# Mean nearest-neighbour distance and formation energy across crystals that contain arsenic

Below are 12 crystals that contain arsenic. The mean nearest-neighbour distance and formation energy in the table come from PET-OMat-S calculations run in UPET. The mean atomic mass is not a calculated result. It follows directly from the chemical formula.

| crystal | structure | mean atomic mass (u) | mean nearest-neighbour distance (Å) | formation energy (eV/atom) |
|---|---|---|---|---|
| Al4AsPN2 | Amm2 | 30.2 | 2.0832 | −0.68 |
| Al3BAs4 | P-43m | 48.9 | 2.2837 | −0.24 |
| AlGaAsP | Fmm2 | 50.7 | 2.4174 | −0.46 |
| AlGaAsP | Cm | 50.7 | 2.4093 | −0.46 |
| Al2InAsP2 | P3m1 | 50.9 | 2.4499 | −0.42 |
| RbNaGeAs2 | Ima2 | 66.2 | 2.7816 | −0.31 |
| GaIn2AsP2 | Imm2 | 72.7 | 2.5169 | −0.26 |
| Mn2SbAs | P-6m2 | 76.6 | 2.6000 | −0.11 |
| BaFe2As2 | I4/mmm | 79.8 | 2.5551 | −0.53 |
| Y3ZnTlAs3P | R3m | 88.0 | 2.6802 | −0.78 |
| SrAu2As2 | P4/nmm | 126.3 | 2.7964 | −0.52 |
| Ir6GeAs | R-3m | 162.6 | 2.5432 | 0.31 |

There is a tendency for the mean nearest-neighbour distance to be larger where the mean atomic mass is higher. Ir6GeAs has a higher mean atomic mass than RbNaGeAs2 (162.6 u vs. 66.2 u), yet the mean nearest-neighbour distance of Ir6GeAs is smaller: 2.5432 Å vs. 2.7816 Å.